**Formation energy, density and volume per atom across crystals that contain tantalum**

We ran HSE06 in the unnamed plane-wave code on 14 crystals that contain tantalum. What came out is the formation energy, density and volume per atom you see in the table. Everything is calculated except the mean atomic mass. That one you read off the formula.

| crystal | structure | formation energy (eV/atom) | mean atomic mass (u) | density (g/cm³) | volume per atom (Å³) |
|---|---|---|---|---|---|
| ZrTaV4 | Cm | −0.022 | 79.3 | 8.473 | 15.546 |
| TaPd5 | C2/m | −0.521 | 118.8 | 13.085 | 15.082 |
| TaNbAl6 | P4/mmm | −0.461 | 54.5 | 5.761 | 15.700 |
| TaAu3 | P4/mmm | −0.045 | 193.0 | 18.375 | 17.438 |
| Ta2WMoN4 | Amm2 | −0.723 | 87.2 | 14.044 | 10.312 |
| TaAg2Pt2 | Cm | −0.301 | 157.4 | 16.124 | 16.207 |
| TaNb2N3 | R32 | −1.295 | 68.1 | 10.610 | 10.663 |
| LiTaO3 | R3c | −2.803 | 47.2 | 7.455 | 10.508 |
| Ta3NbSi2 | Fmm2 | −0.680 | 115.3 | 11.940 | 16.038 |
| TaAl3 | I4/mmm | −0.398 | 65.5 | 6.934 | 15.679 |
| Ta3C2 | P-3m1 | −0.682 | 113.4 | 14.787 | 12.731 |
| TaNb4C2N3 | P-6m2 | −0.881 | 61.9 | 9.403 | 10.925 |
| Ta5NbC3 | P31m | −0.771 | 114.9 | 13.863 | 13.758 |
| Zr3Ta5N8 | Amm2 | −1.383 | 80.7 | 12.245 | 10.937 |

Now compare the formation energy with the volume per atom. A higher formation energy mostly comes with a larger volume per atom. Here's an exception. The formation energy of Ta2WMoN4, −0.723 eV/atom, is higher than the −1.383 eV/atom of Zr3Ta5N8. Even so, the volume per atom of Ta2WMoN4 is smaller: 10.312 Å³, where Zr3Ta5N8 has 10.937 Å³. The formation energy of Ta3NbSi2 is −0.680 eV/atom. For Ta3C2 it's −0.682 eV/atom. Almost the same. But the volume per atom is 16.038 Å³ for one and 12.731 Å³ for the other. For the volume per atom, the two ends are TaAu3 at 17.438 Å³ and Ta2WMoN4 at 10.312 Å³.